Table of mean nearest-neighbour distance and density across crystals of space group Cmm2

Using PET-OMat-S in UPET, we computed the mean nearest-neighbour distance and density of 13 crystals of space group Cmm2. The table summarizes what came out. Unlike the other columns, the mean atomic mass needs no calculation, since the formula alone determines it.

```
crystal     mean nearest-neighbour distance (Å)  density (g/cm³)  mean atomic mass (u)
Fe7NiB4                                   2.144             7.57                 41.07
Ti2NbVO8                                  1.928             4.53                 30.63
Hf2SiGeO8                                 1.888             7.55                 48.81
Hf2NbVO8                                  2.032             7.13                 52.40
Ti2VMoO8                                  1.947             4.69                 30.88
TaW                                       2.778            17.72                182.39
TiNbV2O8                                  1.948             4.63                 30.89
CrWO6                                     1.741             5.05                 41.48
Zn3CdSe2S2                                2.433             4.73                 66.33
Zr2NbVO8                                  2.036             5.08                 37.86
V2WO8                                     1.782             4.70                 37.61
Si3Ge2C3                                  2.021             4.07                 33.19
WMo                                       2.745            14.53                139.90
```

The highest density in the table belongs to TaW, and the lowest density belongs to Si3Ge2C3. The table shows a positive tendency between mean atomic mass and density. A higher mean atomic mass mostly comes with a higher density. Zn3CdSe2S2 and Fe7NiB4 go against this tendency. The mean atomic mass of Zn3CdSe2S2 (66.33 u) is higher than that of Fe7NiB4 (41.07 u), yet its density (4.73 g/cm³) is lower than the density of Fe7NiB4 (7.57 g/cm³). Although the atoms of Zn3CdSe2S2 are heavier than those of Fe7NiB4, Zn3CdSe2S2 has the lower density. Its volume per atom is 23.3 Å³, compared with 9.0 Å³ for Fe7NiB4, and since density is mean atomic mass over volume per atom, this difference in volume decides the comparison. Si3Ge2C3 and Ti2VMoO8 are a further exception. The mean atomic mass is higher for Si3Ge2C3 (33.19 u) than for Ti2VMoO8 (30.88 u), but the density does not follow, since 4.07 g/cm³ for Si3Ge2C3 is lower than 4.69 g/cm³ for Ti2VMoO8. Why is Si3Ge2C3 less dense than Ti2VMoO8 when its atoms are heavier? They are spread out more, at 13.5 Å³ per atom compared with 10.9 Å³, and with density being mean atomic mass over volume per atom, the volume difference wins. The mean density is 10.50 g/cm³ among the 4 crystals that contain tungsten and 5.55 g/cm³ among those that do not.